**Computed values for aluminium vacancies in crystals that contain gold: outward shift of the neighbours and defect formation energy**

With PET-OMAD-S in UPET 0.3.1, the outward shift of the neighbours and defect formation energy were calculated for 6 aluminium vacancies in crystals that contain gold. The results are listed in the table.

| crystal | crystal structure | defect | mean outward shift of neighbours (Å) | defect formation energy (eV) |
|---|---|---|---|---|
| Zr2Al3Au | R-3m | Al vacancy, cell of 47 atoms | -0.07 | 2.333 |
| Hf2Al3Au | R-3m | Al vacancy, cell of 23 atoms | -0.09 | 2.108 |
| Hf4Al6AgAu | C2/m | Al vacancy (next to 4 Al and 2 Au), cell of 35 atoms | -0.11 | 2.086 |
| MgAlAu2 | P6_3/mmc | Al vacancy, cell of 31 atoms | 0.01 | 1.488 |
| AlGaAu | R-3m | Al vacancy, cell of 23 atoms | 0.04 | 1.428 |
| Al2Au | I4/mcm | Al vacancy, cell of 23 atoms | 0.15 | 0.505 |

Of all entries, the outward shift of the neighbours of the Al vacancy in Al2Au is largest (0.15 Å). That of the Al vacancy in Hf4Al6AgAu is smallest (-0.11 Å). On the whole, the outward shift of the neighbours is smaller in crystals whose defect formation energy is higher. The trend is not without exceptions. One exception is the Al vacancy in Zr2Al3Au compared with the Al vacancy in Hf4Al6AgAu: the Al vacancy in Zr2Al3Au has the higher defect formation energy of the two (2.333 eV against 2.086 eV), yet its outward shift of the neighbours is larger (-0.07 Å against -0.11 Å). The defects carry no charge. Energies are stated for exchange of atoms with the pure elements.